# Crystals of space group P-3m1: calculated density, band gap and volume per atom

The table below lists the density, band gap and volume per atom of 10 crystals of space group P-3m1, calculated with PBEsol+D3(BJ) in GPAW. The mean atomic mass depends only on the formula, so it is not a result of the calculations.

| crystal | mean atomic mass (u) | density (g/cm³) | band gap (eV) | volume per atom (Å³) |
|---|---|---|---|---|
| CdAg2Au | 131.3 | 13.05 | 0.000 | 16.7 |
| Ag2AuSb | 133.6 | 12.08 | 0.000 | 18.4 |
| InAg2Au | 131.9 | 12.55 | 0.000 | 17.4 |
| Al3Cu2 | 41.6 | 4.92 | 0.000 | 14.0 |
| CaMg2Bi2 | 101.3 | 6.00 | 0.585 | 28.0 |
| CaMg2Sb2 | 66.4 | 4.16 | 0.628 | 26.5 |
| CaZn2P2 | 46.6 | 4.34 | 0.688 | 17.8 |
| CaMg2As2 | 47.7 | 3.61 | 1.085 | 22.0 |
| BS | 21.4 | 2.73 | 1.647 | 13.0 |
| MgH2O2 | 11.7 | 2.55 | 4.590 | 7.6 |

Crystals with a higher density tend to have a smaller band gap, though not without exceptions. Compare CaMg2Bi2 and Al3Cu2. The density of CaMg2Bi2 (6.00 g/cm³) is higher than that of Al3Cu2 (4.92 g/cm³), but the band gap of CaMg2Bi2 (0.585 eV) is larger than that of Al3Cu2 (0.000 eV). The density climbs without a break along CaMg2As2 3.61 g/cm³, CaMg2Sb2 4.16 g/cm³, CaMg2Bi2 6.00 g/cm³, where one element is replaced by the one below it in the periodic table.